# Calculated band gap, ionisation energy and electron affinity of single layers

This table gathers band gap, ionisation energy and electron affinity for 19 single layers. All of them came from PBE calculations run in SIESTA.

\begin{tabular}{lrrr}
\hline
crystal & band gap (eV) & ionisation energy (eV) & electron affinity (eV) \\
\hline
Bi2TeSe2 & 1.1 & 5.97 & 4.9 \\
ZnCdCl4 & 4.2 & 8.00 & 3.8 \\
GeSnSb4Te8 & 0.6 & 4.83 & 4.2 \\
MgZnCl4 & 4.8 & 8.08 & 3.3 \\
GaSe & 1.8 & 5.67 & 3.9 \\
SnPbI4 & 2.2 & 6.13 & 3.9 \\
Hf3Se2S4 & 0.9 & 5.93 & 5.0 \\
BP & 0.9 & 5.17 & 4.2 \\
Al2BN3 & 3.6 & 5.45 & 1.8 \\
Sb2TeSe2 & 0.8 & 5.56 & 4.8 \\
CaMgCl4 & 5.6 & 8.22 & 2.6 \\
Y2Se3 & 2.1 & 6.59 & 4.5 \\
ZrSn3S8 & 0.7 & 6.69 & 6.0 \\
PbI2 & 2.7 & 6.34 & 3.7 \\
Zr3HfS8 & 1.2 & 6.41 & 5.3 \\
CrI2 & 0.2 & 4.51 & 4.3 \\
InClO & 2.4 & 7.54 & 5.1 \\
ZrPtSn2S8 & 1.1 & 6.44 & 5.4 \\
ZnWO4 & 3.5 & 7.76 & 4.2 \\
\hline
\end{tabular}

Crystals with a higher ionisation energy mostly had a larger band gap as well. The tendency did not hold for ZrSn3S8 and Al2BN3. Although ZrSn3S8 had the higher ionisation energy, 6.69 eV against 5.45 eV, its band gap was smaller (0.7 eV against 3.6 eV). Averaged over the 4 crystals that contain chlorine, the band gap came to 4.2 eV. For the others it was 1.6 eV.